Results for point defects in crystals that contain selenium: distance to the site's neighbours and change in volume per atom

For 9 point defects in crystals that contain selenium, I calculated the distance to the site's neighbours and change in volume per atom with PET-OMat-S+D3(BJ) in UPET, and the results are in the table below.

| crystal | crystal structure | defect | mean distance to neighbours (Å) | change in volume (%) |
|---|---|---|---|---|
| Sb2Te2Se | R-3m | 25% P, +2% biaxial strain in the (0001) plane | 2.752 | -5.48 |
| BiSb3Te3Se3 | R3m | P-doped, cell of 30 atoms | 2.689 | -1.91 |
| ZrHf2Se2S4 | C2/m | 25% As | 2.673 | -0.77 |
| WMoSe3S | Cm | P-doped, cell of 24 atoms | 2.450 | -0.31 |
| Sn2SeS3 | P3m1 | As-doped, cell of 24 atoms | 2.693 | 0.02 |
| Hf2Si2SeS | P4mm | Cl-doped, cell of 24 atoms | 2.706 | 0.76 |
| In4Te2SeS | P3m1 | Br-doped, cell of 32 atoms | 2.879 | 2.14 |
| WMoSeS3 | P3m1 | 8.33% Bi | 2.835 | 3.24 |
| ZrHfSe4 | P-3m1 | La-doped, cell of 24 atoms | 2.884 | 3.65 |

The largest change in volume per atom belongs to La-doped ZrHfSe4 (3.65 %), while Sb2Te2Se with 25% P has the smallest (-5.48 %). There is a tendency for a larger change in volume per atom to come with a larger distance to the site's neighbours.

Against this, P-doped WMoSe3S has a larger change in volume per atom than Sb2Te2Se with 25% P (-0.31 % against -5.48 %), while its distance to the site's neighbours is smaller: 2.450 Å against 2.752 Å. On average, the change in volume per atom is -1.75 % for the 3 crystals that contain tellurium and 1.10 % for the others.